Below are change in volume per atom and distance to the site's neighbours of 12 point defects in crystals that contain silicon, calculated with SevenNet-l3i5+D3(BJ) using SevenNet.

| crystal | crystal structure | defect | change in volume (%) | mean distance to neighbours (Å) |
|---|---|---|---|---|
| Si3GeSn4 | Pmm2 | 16.7% As | 1.5 | 2.5854 |
| CrSiTe3 | R-3 | Al-doped, cell of 30 atoms | −0.1 | 2.5361 |
| SrSi2 | P4_132 | 6.25% Ge | 0.8 | 2.4677 |
| Zr3Si3N8 | R3 | 6.25% S | 4.0 | 2.4419 |
| SiGe3 | C2/m | P-doped, cell of 48 atoms | 0.0 | 2.4012 |
| SiSe2 | Ibam | 25% Al, +1% biaxial strain in the (100) plane | −6.1 | 2.3994 |
| TiSi3O8 | Immm | P-doped, cell of 36 atoms | 16.2 | 2.2072 |
| Mg2TiSiO6 | R3 | In-doped, cell of 40 atoms | 4.7 | 2.1436 |
| Ti2SiGeO8 | Immm | Nb-doped, cell of 36 atoms | 1.6 | 1.9969 |
| Hf2SiSnO8 | I-4m2 | V-doped, cell of 24 atoms | −2.3 | 1.9447 |
| Si3SnO8 | Cmmm | 6.25% N | 1.2 | 1.8263 |
| SiGeO4 | P2_1 | N-doped, cell of 24 atoms | 0.3 | 1.7969 |

P-doped TiSi3O8 has the largest change in volume per atom (16.2 %), SiSe2 with 25% Al the smallest (−6.1 %). Here the distance to the site's neighbours and the change in volume per atom look unrelated. Split the table: the 3 crystals that contain titanium average 7.5 % in change in volume per atom, the others −0.1 %.